The table below lists volume per atom and minimum direct gap for 11 crystals of space group P-3m1, calculated with r2SCAN in VASP.

```
crystal    volume per atom (Å³)  minimum direct gap (eV)
As2O3                     11.57                    1.795
Na2PtC2                   18.02                    0.501
MgPb2Se2S                 25.50                    1.020
NaIrS2                    17.95                    1.565
CaCd2P2                   22.46                    1.333
CaZn2N2                   12.33                    1.133
La2Se2S                   28.90                    2.165
LiSbTe2                   28.69                    1.062
K2PtC2                    23.76                    1.079
Ca2MgTe3                  30.42                    2.918
Y3Sc2InN6                 13.24                    1.486
```

Knowing the minimum direct gap of a crystal here says little about its volume per atom. Ca2MgTe3 has the largest volume per atom here, at 30.42 Å³, and As2O3 the smallest, at 11.57 Å³.